Crystals of space group Pmma: maximum zone-centre phonon frequency without LO shift, mean nearest-neighbour distance and density

Below are 6 crystals of space group Pmma. Their maximum zone-centre phonon frequency without LO shift, mean nearest-neighbour distance and density were calculated with MACE-MPA-0+D3(BJ). The program was MACE 0.3.16. Note the difference between the columns. The mean atomic mass follows from the formula, not from the calculations.

| crystal | max. phonon at Γ, no LO shift (cm⁻¹) | mean nearest-neighbour distance (Å) | mean atomic mass (u) | density (g/cm³) |
|---|---|---|---|---|
| ZnCdSiO4 | 875.19 | 1.88 | 38.6 | 5.708 |
| ZnCdGeO4 | 719.99 | 1.96 | 44.9 | 6.222 |
| LaZrNO2 | 896.97 | 2.14 | 55.2 | 6.374 |
| ZnCdSnO4 | 652.17 | 2.05 | 51.5 | 6.526 |
| ZnCdPbO4 | 563.10 | 2.08 | 64.1 | 7.718 |
| LaHfNO2 | 923.05 | 2.14 | 72.7 | 8.703 |

The density and the mean atomic mass tend to rise together. There may be exceptions. The tendency does not hold for ZnCdSnO4 and LaZrNO2. The density of ZnCdSnO4 is 6.526 g/cm³, that of LaZrNO2 is 6.374 g/cm³. The mean atomic mass of ZnCdSnO4 is 51.5 u, that of LaZrNO2 is 55.2 u, so it is lower for ZnCdSnO4. Density is the mean atomic mass divided by the volume per atom. With the mass in u and the volume in Å³, multiply by 1.6605 to get g/cm³. Calculations of this kind do not show whether all of these crystals can be made. Some of them exist only on paper.